Maximum gap near the Fermi level and maximum atomic spin moment for a set of point defects in crystals that contain tin

The following table summarises the maximum gap near the Fermi level and maximum atomic spin moment of 10 point defects in crystals that contain tin, each calculated with r2SCAN as implemented in VASP.

```
crystal     crystal structure                             defect  max. gap near the Fermi level (eV)  max. spin moment of an atom (μB)
MgSnP2S6                    –  Si-doped, sheet, cell of 30 atoms                                 1.9                               0.1
KSn2Cl5                I4/mcm                           12.5% In                                 1.5                               0.4
MnSnO3                    R-3        O vacancy, cell of 39 atoms                                 1.5                               4.5
Ba3Ti2SnO9               Cmm2                            5.56% N                                 1.3                               0.6
SnS2                        –  Sb-doped, sheet, cell of 36 atoms                                 1.0                               0.2
SnO2                   rutile                            3.12% P                                 0.9                               0.4
SrSnO3                   Imma                            4.17% P                                 0.8                               0.4
Cs2SnSe3                 C2/m                             25% Sr                                 0.7                               0.2
Ge2SnN4                P2_1/m       Sn vacancy, cell of 27 atoms                                 0.5                               0.6
ZnAg2SnS4              Pmn2_1         As-doped, cell of 32 atoms                                 0.5                               0.3
```

The maximum gap near the Fermi level does not follow the maximum atomic spin moment in any obvious way here.